Computed static permittivity, density and electronic permittivity across crystals of space group C2/m

The table covers 7 crystals of space group C2/m. Each row gives static permittivity, density and electronic permittivity as calculated with PBE+D3(BJ), using VASP.

```
crystal   static relative permittivity  density (g/cm³)  electronic relative permittivity
ZnCdCl4                            8.6             3.83                              3.53
GaCl3                              7.8             3.14                              3.50
BiBr3                             11.4             5.23                              4.83
Mg2CdCl6                           6.0             2.99                              3.08
MgZnCl4                            7.3             2.96                              3.20
BiI3                              12.7             5.75                              6.53
TeO3                               7.3             5.16                              3.70
```

The density is highest for BiI3, at 5.75 g/cm³, and lowest for MgZnCl4, at 2.96 g/cm³. I see a tendency for the density to be higher in crystals whose electronic permittivity is higher. Against this tendency, MgZnCl4 has a higher electronic permittivity than Mg2CdCl6 (3.20 against 3.08) and yet a lower density (2.96 g/cm³ against 2.99 g/cm³). Averaged over the crystals that contain chlorine, 4 in all, the density is 3.23 g/cm³. For the rest it is 5.38 g/cm³.